Volumes per atom of crystals that contain bismuth

Values of volumes per atom for 10 crystals that contain bismuth are given below. They were calculated with the unnamed code at the PBEsol level. The mean atomic mass needs no calculation. It is fixed by the formula.

```json
[
  {"crystal": "KCaHfBiO6", "structure": "R3m", "volume per atom (Å³)": 14.1, "mean atomic mass (u)": 56.3},
  {"crystal": "Bi4Se3", "structure": "R-3m", "volume per atom (Å³)": 29.6, "mean atomic mass (u)": 153.3},
  {"crystal": "Mg2BiAs2", "structure": "Immm", "volume per atom (Å³)": 22.4, "mean atomic mass (u)": 81.5},
  {"crystal": "CuSiBi", "structure": "P6_3/mmc", "volume per atom (Å³)": 19.4, "mean atomic mass (u)": 100.2},
  {"crystal": "BiTe", "structure": "zinc blende", "volume per atom (Å³)": 45.1, "mean atomic mass (u)": 168.3},
  {"crystal": "MoBi", "structure": "rock salt", "volume per atom (Å³)": 22.1, "mean atomic mass (u)": 152.5},
  {"crystal": "TlBiSe2", "structure": "R-3m", "volume per atom (Å³)": 28.7, "mean atomic mass (u)": 142.8},
  {"crystal": "ZnBi3", "structure": "Cu3Au type", "volume per atom (Å³)": 27.4, "mean atomic mass (u)": 173.1},
  {"crystal": "Nb2BiN", "structure": "R-3m", "volume per atom (Å³)": 16.6, "mean atomic mass (u)": 102.2},
  {"crystal": "BiN", "structure": "NiAs type", "volume per atom (Å³)": 16.7, "mean atomic mass (u)": 111.5}
]
```

The largest volume per atom is found for BiTe, with 45.1 Å³. The smallest is found for KCaHfBiO6, with 14.1 Å³. Where the volume per atom is larger, the mean atomic mass is mostly higher too.

The tendency does not hold for Mg2BiAs2 and BiN. Here Mg2BiAs2 has the larger volume per atom, 22.4 Å³ against 16.7 Å³, but a lower mean atomic mass, 81.5 u against 111.5 u. Bi4Se3 and ZnBi3 also break the trend. The volume per atom is larger for Bi4Se3: 29.6 Å³ against 27.4 Å³. The mean atomic mass of Bi4Se3 is nevertheless lower than that of ZnBi3, at 153.3 u against 173.1 u. With 22.4 Å³ and 22.1 Å³, the volumes per atom of Mg2BiAs2 and MoBi nearly match. Their mean atomic masses, 81.5 u and 152.5 u, do not.